Table of surface energy and mean nearest-neighbour distance for films with (10-10) faces that contain tellurium

What follows are calculated surface energy and mean nearest-neighbour distance for 14 films with (10-10) faces that contain tellurium. I did the calculations in UPET at the PET-OMat-S level.

| crystal | crystal structure | film | surface energy (J/m²) | mean nearest-neighbour distance (Å) |
|---|---|---|---|---|
| BeTe(10-10) | wurtzite | 13.8 Å | 0.37 | 2.408 |
| NiTe2(10-10) | CdI2 type | 10.0 Å | 0.38 | 2.537 |
| NiTe(10-10) | NiAs type | 6.9 Å | 0.40 | 2.569 |
| NiCuTe2(10-10) | P-3m1 | 7.2 Å | 0.33 | 2.583 |
| ZnNiTe2(10-10) | P-3m1 | 7.3 Å | 0.20 | 2.657 |
| FeAuTe2(10-10) | P-3m1 | 14.3 Å | 0.26 | 2.690 |
| PdTe(10-10) | NiAs type | 3.6 Å | 0.30 | 2.729 |
| MnTe(10-10) | NiAs type | 3.7 Å | 0.44 | 2.817 |
| CrGeTe2(10-10) | P-3m1 | 14.4 Å | 0.18 | 2.820 |
| Mn3CdTe4(10-10) | P-3m1 | 11.0 Å | 0.29 | 2.834 |
| SnPb2Te2Se(10-10) | P-3m1 | 3.9 Å | 0.40 | 2.940 |
| MgTe(10-10) | NiAs type | 11.0 Å | 0.38 | 2.940 |
| CdSn2Te3(10-10) | P-3m1 | 11.6 Å | 0.22 | 2.984 |
| Pb3Te2Se(10-10) | P-3m1 | 7.9 Å | 0.30 | 2.998 |

I looked for a trend between surface energy and mean nearest-neighbour distance, but the values look scattered. The spread in surface energy is set by MnTe(10-10), at 0.44 J/m², and CrGeTe2(10-10), at 0.18 J/m².